The table below lists the shear modulus and static permittivity of 11 crystals of space group Cm. All values were calculated with PBE in VASP.

| crystal | shear modulus (GPa) | static relative permittivity |
|---|---|---|
| CsRbNa2H4O4 | 4.53 | 8.98 |
| CaMgC4 | 16.30 | 14.14 |
| La4S5O | 23.65 | 20.21 |
| Zn3CdSeS3 | 25.66 | 9.83 |
| Al6SbAs4P | 38.53 | 11.87 |
| Al3Ga2InP6 | 45.16 | 11.84 |
| Al4AsP3 | 45.22 | 10.69 |
| Sc2TiSiO7 | 57.11 | 12.74 |
| ScAlIn2N4 | 59.50 | 12.17 |
| NaSiGeN3 | 95.47 | 9.45 |
| Sc2AlGaN4 | 122.80 | 64.82 |

For this set of crystals, knowing the static permittivity says little about the shear modulus.